The following data cover 11 point defects in crystals that contain germanium. For each, the table gives the change in volume per atom and distance to the site's neighbours, calculated with MACE-MPA-0 in MACE.

| crystal | crystal structure | defect | change in volume (%) | mean distance to neighbours (Å) |
|---|---|---|---|---|
| GeC | zinc blende | 25% P | 13.71 | 2.276 |
| Si5Ge2Sn3 | Cm | 20% Sb | 6.06 | 2.664 |
| Ge3N4 | I-43d | S-doped, cell of 28 atoms | 4.29 | 2.264 |
| Si2GeSnO8 | Cmm2 | Ga-doped, cell of 24 atoms | 2.75 | 1.975 |
| Sc3GeN2 | P6_3/mmc | C-doped, cell of 36 atoms | 0.65 | 2.270 |
| Si3Ge4 | Imm2 | 8.33% As | 0.33 | 2.503 |
| ZnGeP2 | I-42d | Ag-doped, cell of 40 atoms | 0.24 | 2.450 |
| Ge2SnPb | P-4m2 | 12.5% P | -0.89 | 2.679 |
| Si2GeSnC2 | P3m1 | Ga-doped, cell of 54 atoms | -0.99 | 2.453 |
| MnAlGe | P4/nmm | 25% Si | -1.27 | 2.590 |
| Si3Ge7 | R3m | B-doped, cell of 30 atoms | -2.72 | 2.158 |

The distance to the site's neighbours does not follow the change in volume per atom in any clear way across the crystals listed. The distance to the site's neighbours ranges from 1.975 Å for Ga-doped Si2GeSnO8 to 2.679 Å for Ge2SnPb with 12.5% P.